Calculated volume per atom, bulk modulus and maximum zone-centre phonon frequency without LO shift for crystals that contain chromium

I ran MACE-MPA-0 calculations in MACE for 7 crystals that contain chromium, and the table gives their volume per atom, bulk modulus and maximum zone-centre phonon frequency without LO shift.

| crystal | volume per atom (Å³) | bulk modulus (GPa) | max. phonon at Γ, no LO shift (cm⁻¹) |
|---|---|---|---|
| CrRuAs2 (Pmc2_1) | 15.21 | 109 | 225.95 |
| CrFeAs (P4/nmm) | 13.09 | 144 | 233.95 |
| VCrP2 (Imm2) | 12.73 | 164 | 352.14 |
| CrAl2N3 (Pmmn) | 8.51 | 173 | 655.42 |
| Ta4NbCr3C4 (Pm) | 12.46 | 228 | 638.12 |
| CrNi2B3 (Amm2) | 8.09 | 237 | 708.60 |
| CrMoCN (P3m1) | 9.24 | 347 | 605.28 |

The maximum zone-centre phonon frequency without LO shift and the volume per atom tend to move in opposite directions in this set. The tendency does not hold for Ta4NbCr3C4 and CrMoCN. With 638.12 cm⁻¹ against 605.28 cm⁻¹, Ta4NbCr3C4 has the higher maximum zone-centre phonon frequency without LO shift, but its volume per atom, 12.46 Å³, is larger than that of CrMoCN, 9.24 Å³.